### Calculated distance to the site's neighbours and change in volume per atom for point defects in crystals that contain tellurium

This brief collects calculated values of distance to the site's neighbours and change in volume per atom for 10 point defects in crystals that contain tellurium. All calculations were done with r2SCAN+rVV10 in VASP 6.6.1.

```
crystal      crystal structure                      defect  mean distance to neighbours (Å)  change in volume (%)
WMoTeSe3                  P3m1  Sb-doped, cell of 24 atoms                             2.69                  4.07
WTe2                  P6_3/mmc                      25% Ti                             2.75                  2.07
Cd3HgTe4                   R3m  Bi-doped, cell of 32 atoms                             2.83                  0.23
ScGeBiTe4                  R3m  Ti-doped, cell of 28 atoms                             2.89                 −1.04
GeBi2Te4                  R-3m  In-doped, cell of 28 atoms                             3.05                 −1.11
MoTeSe                  P6_3mc                      25% Sb                             2.86                 −1.23
GeSb2Te4                   R3m  Rh-doped, cell of 28 atoms                             2.74                 −2.65
SnSb2Te2Se2                R3m  As-doped, cell of 28 atoms                             2.76                 −2.68
Ge2Sb2Te5                P-3m1                       5% Si                             2.91                 −2.86
MoTe2                 P6_3/mmc                      25% Se                             2.56                 −5.34
```

- Of all entries, MoTe2 with 25% Se shows the smallest change in volume per atom, −5.34 %, while Sb-doped WMoTeSe3 shows the largest, 4.07 %.
- In this table, the distance to the site's neighbours and the change in volume per atom show no clear relation to each other.
- The distance to the site's neighbours of WTe2 with 25% Ti, 2.75 Å, is close to the 2.76 Å of As-doped SnSb2Te2Se2. Their values of the change in volume per atom are well apart, 2.07 % and −2.68 %.